Calculated values of work function and density of states near the Fermi level for films that contain platinum

The following table reports calculated work function and density of states near the Fermi level for 6 films that contain platinum, obtained with revPBE in SIESTA. All calculations were performed on structures that had previously been relaxed with PBEsol.

| crystal | crystal structure | film | work function (eV) | DOS within 0.2 eV of the Fermi level (states/eV per atom) |
|---|---|---|---|---|
| CoCuPt2(110) | Pmmm | 4.3 Å | 5.032 | 1.1 |
| NiPtSi2(100) | Pmn2_1 | 7.0 Å | 4.617 | 0.4 |
| PtIrSiGe(010) | P2_1/m | 3.6 Å | 4.509 | 0.4 |
| PtGe2(010) | Pnnm | 15.5 Å | 4.332 | 0.4 |
| GaInPt(110) | half-Heusler | 6.5 Å | 4.105 | 0.6 |
| YZnPt(110) | I4mm | 5.0 Å | 2.437 | 0.7 |

The density of states near the Fermi level and the work function vary largely independently of one another in the present data. With a work function of 5.032 eV, CoCuPt2(110) stands at the upper end of the range, while YZnPt(110), at 2.437 eV, marks the lower end.